UPET 0.3.1 calculations at the PET-OMat-S level gave the lattice parameter c, isotopically pure lattice thermal conductivity at 300 K and mean nearest-neighbour distance of 9 crystals of space group R-3 that contain oxygen shown in the table. Unlike the other columns, the mean atomic mass is not calculated but taken from the formula.

| crystal | c (Å) | mean atomic mass (u) | lattice thermal conductivity at 300 K, single isotopes (W/(m K)) | mean nearest-neighbour distance (Å) |
|---|---|---|---|---|
| CsAlC2O6 | 20.4096 | 28 | 3 | 1.54 |
| CaZnC2O6 | 16.2650 | 23 | 3 | 1.49 |
| KTaO3 | 18.1755 | 54 | 4 | 2.10 |
| CdSnO3 | 15.2947 | 56 | 6 | 2.12 |
| CdGeO3 | 15.2680 | 47 | 6 | 1.98 |
| MgTiO3 | 14.0301 | 24 | 9 | 1.92 |
| MgSnO3 | 14.2812 | 38 | 10 | 2.06 |
| MgGeO3 | 13.9289 | 29 | 13 | 1.92 |
| MgSiO3 | 13.7237 | 20 | 21 | 1.83 |

There is a tendency for the lattice parameter c to be smaller in crystals whose isotopically pure lattice thermal conductivity at 300 K is higher. KTaO3 has a higher isotopically pure lattice thermal conductivity at 300 K than CaZnC2O6 (4 W/(m K) against 3 W/(m K)), but its lattice parameter c is larger (18.1755 Å against 16.2650 Å). In the series MgSiO3 21 W/(m K), MgGeO3 13 W/(m K), MgSnO3 10 W/(m K), one element is replaced by the next one down its group, and the isotopically pure lattice thermal conductivity at 300 K decreases at every step.